### Table of change in volume per atom and substitution energy for point defects in crystals that contain aluminium

Calculations with PET-MAD-S 1.6 in UPET gave the change in volume per atom and substitution energy shown below for 9 point defects in crystals that contain aluminium.

\begin{tabular}{lrrrr}
\hline
crystal & crystal structure & defect & change in volume (\%) & substitution energy (eV) \\
\hline
ZnAl2O4 & spinel & Ge-doped, cell of 28 atoms & 1.313 & 5.594 \\
TaAlRu2 & P4/mmm & Ag-doped, cell of 32 atoms & 0.822 & 2.401 \\
Al & I4/mmm & Pb-doped, cell of 36 atoms & 3.095 & 1.474 \\
Al4Ga2AsP5 & Cm & Sn-doped, cell of 36 atoms & 1.249 & 1.459 \\
Al6Re & Cmcm & Sn-doped, cell of 28 atoms & 1.655 & 0.998 \\
Al7AgPt5Ru2 & Cm & Ge-doped, cell of 45 atoms & -0.042 & 0.611 \\
AlNi & CsCl type & Si-doped, cell of 32 atoms & -0.489 & 0.523 \\
Al2Ga & CdI2 type & Ge-doped, cell of 27 atoms & 0.307 & 0.420 \\
Zr5Al2C3 & R-3m & Hf-doped, cell of 30 atoms & -0.409 & -0.054 \\
\hline
\end{tabular}

Most crystals with a higher substitution energy also show a larger change in volume per atom. Compare Ag-doped TaAlRu2 and Sn-doped Al6Re. The substitution energy is 2.401 eV for Ag-doped TaAlRu2 and 0.998 eV for Sn-doped Al6Re, and the change in volume per atom is 0.822 % for Ag-doped TaAlRu2 and 1.655 % for Sn-doped Al6Re. The crystal with the higher substitution energy thus has the smaller change in volume per atom, against the tendency. Ge-doped ZnAl2O4 also runs against the tendency. Its substitution energy is higher than that of Pb-doped Al (5.594 eV against 1.474 eV), yet its change in volume per atom is smaller than that of Pb-doped Al (1.313 % against 3.095 %). The extremes of change in volume per atom are 3.095 % for Pb-doped Al and -0.489 % for Si-doped AlNi. The defects are neutral. Their energies are for atoms exchanged with the pure elements.